## Crystals that contain gold: formation energy and Fermi velocity

Calculations with rev-vdW-DF2, run in Quantum ESPRESSO, supply the formation energy and Fermi velocity of the 8 crystals that contain gold in the table.

```
crystal	structure	formation energy (eV/atom)	mean Fermi velocity (×10⁵ m/s)
AlAuIN	R3m	-0.2932	6.35
AuCl	I4/mmm	0.0236	6.21
GaAuIN	R3m	0.1565	6.07
Au2ICl	Amm2	-0.0077	4.80
TlAuAsCl	P3m1	-0.1445	3.05
InAuIN	R3m	0.3795	2.61
AuBIN	P3m1	0.6916	2.29
AuBNCl	P3m1	0.6380	1.79
```

The formation energy and the Fermi velocity mostly move in opposite directions in this table. Compare AuCl with TlAuAsCl: the formation energy of AuCl, 0.0236 eV/atom, exceeds that of TlAuAsCl, -0.1445 eV/atom, yet the Fermi velocity of AuCl, 6.21 ×10⁵ m/s, is higher than the 3.05 ×10⁵ m/s of TlAuAsCl.